### Calculated formation energy and Poisson's ratio: crystals of space group P6_3mc that contain carbon

In UPET, we ran PET-OMat-S calculations on 16 crystals of space group P6_3mc that contain carbon. The table holds the resulting formation energy and Poisson's ratio.

| crystal | formation energy (eV/atom) | Poisson's ratio |
|---|---|---|
| RuBC | 0.259 | 0.382 |
| ZrTiC2 | −0.358 | 0.368 |
| MoSiC2 | 0.261 | 0.343 |
| GePb3C2 | 1.154 | 0.332 |
| TiRuWC | −0.349 | 0.311 |
| TaSiC2 | 0.075 | 0.311 |
| GeSn2C | 0.640 | 0.298 |
| Ge3C | 0.548 | 0.266 |
| TaAlMoC | −0.378 | 0.261 |
| TiAlWC | −0.501 | 0.232 |
| TaCrAlC | −0.325 | 0.226 |
| ZrTaAlC | −0.645 | 0.224 |
| Si2PbC3 | 0.544 | 0.211 |
| Si2SnC3 | 0.229 | 0.201 |
| SnC | 0.744 | 0.199 |
| Si2GeC3 | −0.041 | 0.167 |

The formation energy and the Poisson's ratio vary here without any evident relation to each other. The 4 crystals that contain aluminium have a mean formation energy of −0.462 eV/atom, the others one of 0.309 eV/atom.